# Calculated minimum direct gaps of crystals that contain gallium

Set: 10 crystals that contain gallium. Quantities: minimum direct gaps. Source: SCAN calculations in VASP. Before these calculations, the geometries were relaxed with PBEsol. The mean atomic mass was not computed in these runs. It is set by the composition.

| crystal | mean atomic mass (u) | minimum direct gap (eV) |
|---|---|---|
| AlGaInSb3 (Pmm2) | 96.1 | 0.270 |
| CaGaTlN2 (Cm) | 68.4 | 0.892 |
| Ti2GaTlS6 (Pmm2) | 56.2 | 0.709 |
| Zn2GaAgS4 (Pmn2_1) | 54.6 | 2.061 |
| AlGaAg2O4 (P-3m1) | 47.1 | 2.764 |
| YAlGaN3 (Cm) | 37.9 | 2.917 |
| ScGa3O6 (Cm) | 35.0 | 3.452 |
| ScGaO3 (C2/m) | 32.5 | 4.061 |
| AlGaO3 (Cm) | 28.9 | 4.003 |
| Al3Ga2BN6 (P31m) | 26.3 | 3.829 |

The minimum direct gap spans from 0.270 eV for AlGaInSb3 to 4.061 eV for ScGaO3. A higher mean atomic mass usually goes with a smaller minimum direct gap in this table. Compare ScGaO3 and Al3Ga2BN6. ScGaO3 has the higher mean atomic mass, 32.5 u against 26.3 u. Its minimum direct gap, 4.061 eV, is still larger than the 3.829 eV of Al3Ga2BN6.